This table holds calculated values of the bulk modulus, mean nearest-neighbour distance, density and maximum zone-centre phonon frequency without LO shift for 12 crystals of space group Cmmm. All calculations used HSE06 and were run in the unnamed code.

```
crystal,bulk modulus (GPa),mean nearest-neighbour distance (Å),density (g/cm³),"max. phonon at Γ, no LO shift (cm⁻¹)"
AlMoO4,259.9,1.8911,5.309,886.02
ScWO4,227.3,1.9647,7.049,867.34
InWO4,219.9,1.9717,8.406,840.68
LuWO4,203.6,1.9848,9.332,829.43
LaWO4,176.2,2.0181,7.465,812.34
HfTi2N,166.2,2.1015,8.109,654.80
Zr3VC4,254.4,2.2325,6.556,757.66
Al4Ni3Pt,177.3,2.5088,8.003,376.54
Al4Ni3Ag,150.0,2.5249,6.339,363.03
Al3Rh5,226.9,2.5510,9.246,374.58
Al3Pt5,222.5,2.5926,15.137,372.92
Al3Au5,138.4,2.7183,13.424,282.91
```

The largest mean nearest-neighbour distance belongs to Al3Au5, at 2.7183 Å. The smallest belongs to AlMoO4, at 1.8911 Å. As a rule, the maximum zone-centre phonon frequency without LO shift tends to be lower where the mean nearest-neighbour distance is larger. Against the tendency, the maximum zone-centre phonon frequency without LO shift of Zr3VC4 is higher than that of HfTi2N (757.66 cm⁻¹ against 654.80 cm⁻¹), even though Zr3VC4 has the larger mean nearest-neighbour distance (2.2325 Å against 2.1015 Å).